Results for crystals that contain gallium: elastic constant C13, formation energy and volume per atom

The table below holds the elastic constant C13, formation energy and volume per atom of 8 crystals that contain gallium. All values were calculated with r2SCAN in VASP.

| crystal | structure | C13 (GPa) | formation energy (eV/atom) | volume per atom (Å³) |
|---|---|---|---|---|
| AlGaIn2As4 | P-4m2 | 50.0 | -0.4487 | 25.5 |
| Al4GaSb2As3 | I-4m2 | 48.4 | -0.4428 | 25.3 |
| Al3GaBiAs3 | R3m | 30.7 | -0.3721 | 25.0 |
| Ga3SbAs2 | P3m1 | 29.8 | -0.3467 | 24.8 |
| Al3GaSbAs3 | R3m | 33.5 | -0.4696 | 24.4 |
| GaInAg2S4 | I-42m | 55.6 | -0.5905 | 22.9 |
| GaAlP2 | P3m1 | 39.5 | -0.6243 | 20.4 |
| GaIn3H12 | R-3m | 10.7 | 0.2581 | 15.6 |

In the table, the highest elastic constant C13 belongs to GaInAg2S4 (55.6 GPa) and the lowest elastic constant C13 to GaIn3H12 (10.7 GPa). On the whole, the formation energy falls as the elastic constant C13 rises, though not in every case. An exception is AlGaIn2As4: its elastic constant C13 is higher than that of GaAlP2 (50.0 GPa against 39.5 GPa), yet its formation energy is higher (-0.4487 eV/atom against -0.6243 eV/atom). Al4GaSb2As3 and Al3GaSbAs3 form another exception. Although the elastic constant C13 of Al4GaSb2As3 is higher (48.4 GPa against 33.5 GPa), its formation energy is higher (-0.4428 eV/atom against -0.4696 eV/atom).